For 8 crystals of space group P6_3/m, density, volume per atom and lattice parameter c were computed at the r2SCAN level with GPAW 26.7.0, as listed below. The column of mean atomic mass was taken from the formulas, not computed.

```
crystal  density (g/cm³)  mean atomic mass (u)  volume per atom (Å³)  c (Å)
V3S4               3.999                    40                 16.67   3.25
Si3N4              3.180                    20                 10.47   2.91
Ge3P4              3.419                    49                 23.72   3.82
BiBr3              5.112                   112                 36.44   3.90
Sn3N4              5.925                    59                 16.50   3.43
Ge3N4              5.234                    39                 12.41   3.09
Ta3Te4             9.586                   150                 26.06   3.63
Nb3Te4             7.117                   113                 26.30   3.66
```

The volume per atom is largest for BiBr3 at 36.44 Å³ and smallest for Si3N4 at 10.47 Å³. A larger volume per atom tends to go with a larger lattice parameter c in this set. Counterexample: V3S4, volume per atom 16.67 Å³, lattice parameter c 3.25 Å, against Sn3N4, volume per atom 16.50 Å³, lattice parameter c 3.43 Å. The volume per atom is larger for V3S4, the lattice parameter c smaller. For the remaining entries the mean volume per atom is 25.84 Å³, against 13.13 Å³ for the 3 that contain nitrogen. Volume per atom down the group, one element varied: Si3N4 10.47 Å³, Ge3N4 12.41 Å³, Sn3N4 16.50 Å³. Each step is an increase.